**Crystals that contain chlorine, calculated density, formation energy and volume per atom**

For 15 crystals that contain chlorine, we calculated the density, formation energy and volume per atom with WC, using SIESTA. The results are collected in the table below.

| crystal | density (g/cm³) | formation energy (eV/atom) | volume per atom (Å³) |
|---|---|---|---|
| K4Na4AsPCl2 (Pm) | 2.1 | -0.9248 | 28.67 |
| K2BrCl (R-3m) | 2.4 | -2.0826 | 33.10 |
| CaMgNCl (I-4m2) | 2.8 | -1.4054 | 16.93 |
| Na2InCl3 (P-3m1) | 3.0 | -1.6017 | 25.01 |
| CsRbSCl6 (P4_2/mmc) | 3.1 | -1.3004 | 27.58 |
| CsRbSCl6 (P4/nmm) | 3.1 | -1.3016 | 27.55 |
| Li2PtCl6 (Fm-3m) | 3.4 | -1.0736 | 22.80 |
| K2PtCl6 (Fm-3m) | 3.5 | -1.4115 | 25.36 |
| Rb2PtCl6 (Fm-3m) | 4.0 | -1.4503 | 26.61 |
| BeCdNCl (P3m1) | 4.2 | -0.3942 | 17.02 |
| Cs2BrCl (Heusler) | 4.5 | -2.1773 | 35.55 |
| BaSbClO2 (Cmcm) | 5.3 | -2.2121 | 20.58 |
| BaBiClO2 (Cmcm) | 6.4 | -2.1372 | 21.63 |
| InTl2Cl3 (Cmmm) | 6.6 | -1.0317 | 26.53 |
| Au2ClO3 (R-3m) | 8.2 | 0.0997 | 16.06 |

- The highest formation energy belongs to Au2ClO3, at 0.0997 eV/atom. The lowest belongs to BaSbClO2, at -2.2121 eV/atom.
- Sorting by the volume per atom does not put the formation energy in any recognisable order here.
- Although the volume per atom of CaMgNCl (16.93 Å³) is close to that of BeCdNCl (17.02 Å³), their formation energy differs clearly, -1.4054 eV/atom for CaMgNCl and -0.3942 eV/atom for BeCdNCl.